The following table gives calculated values for 12 crystals that contain bismuth: the volume per atom and maximum zone-centre phonon frequency without LO shift, obtained with PBEsol in the unnamed code.

\begin{tabular}{lrr}
\hline
crystal & volume per atom (Å³) & max. phonon at Γ, no LO shift (cm⁻¹) \\
\hline
Tl3BiSe3 (R3m) & 29.471 & 164 \\
InBi (Pmmn) & 28.961 & 117 \\
ScBi (rock salt) & 26.202 & 195 \\
AlGa5BiAs5 (P3m1) & 24.094 & 355 \\
LiBiPCl (Pmn2\_1) & 22.885 & 307 \\
AlGaBiN (Pmm2) & 19.376 & 729 \\
ZrTiCo2Bi2 (P-4m2) & 18.471 & 252 \\
Ni3Sn3Bi (Cm) & 18.216 & 233 \\
Cu2AgBi (F-43m) & 17.283 & 120 \\
NbBiO4 (Cmc2\_1) & 13.725 & 857 \\
BaAl2Pb3Bi2O12 (I4mm) & 13.253 & 738 \\
ScAl2BiO6 (I-42m) & 10.009 & 761 \\
\hline
\end{tabular}

Crystals with a larger volume per atom tend to have a lower maximum zone-centre phonon frequency without LO shift, though not without exception. Compare AlGa5BiAs5 with Cu2AgBi: the volume per atom is larger for AlGa5BiAs5 (24.094 Å³) than for Cu2AgBi (17.283 Å³), while the maximum zone-centre phonon frequency without LO shift of AlGa5BiAs5 (355 cm⁻¹) is higher than that of Cu2AgBi (120 cm⁻¹). This is an exception to the tendency. The maximum zone-centre phonon frequency without LO shift ranges from 117 cm⁻¹ for InBi to 857 cm⁻¹ for NbBiO4.

The calculations say nothing about whether all of these crystals can be made. Some of them have so far only been described on paper.